Exercise: surface energy and ionisation energy for a set of films with (110) faces

Consider the following 13 films with (110) faces. Their surface energy and ionisation energy were calculated using VASP at the HSE06 level, and the results are given in the table.

```
crystal        crystal structure    film  surface energy (J/m²)  ionisation energy (eV)
Sr2MgSb2(110)             Cmc2_1   9.2 Å                   0.79                     3.3
Sr2ZnAsP(110)             Cmc2_1   4.1 Å                   0.66                     3.5
La2SeNF(110)                C2/m  15.1 Å                   0.82                     4.9
GaAlSb2(110)               I-42d  13.0 Å                   0.58                     5.0
AlWO4(110)                  C2/m   4.8 Å                   1.37                     5.7
ZnBeTe2(110)               I-42d   8.3 Å                   0.34                     5.8
MgHgTe2(110)               I-42d  11.4 Å                   0.23                     5.8
YTaO4(110)                  C2/c  14.2 Å                   1.11                     6.3
Cd2SeS(110)                I-42d   6.3 Å                   0.38                     6.3
HfO2(110)                 Pca2_1  10.9 Å                   1.63                     6.6
Mn2As2O7(110)               C2/m  15.7 Å                   0.41                     6.9
MgSiO3(110)                 Cmcm  10.3 Å                   1.48                     7.1
HC2N3(110)                Cmc2_1  11.6 Å                   0.39                     7.5
```

Looking down the ionisation energy column, the values run from 3.3 eV for Sr2MgSb2(110) up to 7.5 eV for HC2N3(110). The surface energy does not follow the ionisation energy in any obvious way here. Averaged over the 5 crystals that contain oxygen, the ionisation energy comes to 6.5 eV, compared with 5.3 eV for the rest.